Crystals of space group P3m1 that contain germanium: band gap and lattice parameter a

For 7 crystals of space group P3m1 that contain germanium we calculated the band gap and lattice parameter a with r2SCAN+rVV10, using VASP. The results are collected in the table below. Mean atomic masses were computed from the chemical formulae and do not depend on the calculations.

```
crystal     band gap (eV)  a (Å)  mean atomic mass (u)
ScGeBi3Te7          0.980   4.30                   136
Si7Ge               0.523   3.84                    34
GeSe                0.205   3.66                    76
SiGe2C              0.000   3.09                    46
ScGeBi3Se7          0.919   4.05                   108
SiGe5               0.656   3.98                    65
ScGeBi3S7           1.159   3.91                    81
```

At 1.159 eV, the band gap of ScGeBi3S7 is the largest in the set. The smallest value, 0.000 eV, belongs to SiGe2C. Broadly speaking, the band gap follows the lattice parameter a: where one is larger, the other is usually larger. ScGeBi3Se7 and ScGeBi3S7 depart from this pattern: with 4.05 Å against 3.91 Å, ScGeBi3Se7 has the larger lattice parameter a, yet its band gap of 0.919 eV is smaller than the 1.159 eV found for ScGeBi3S7.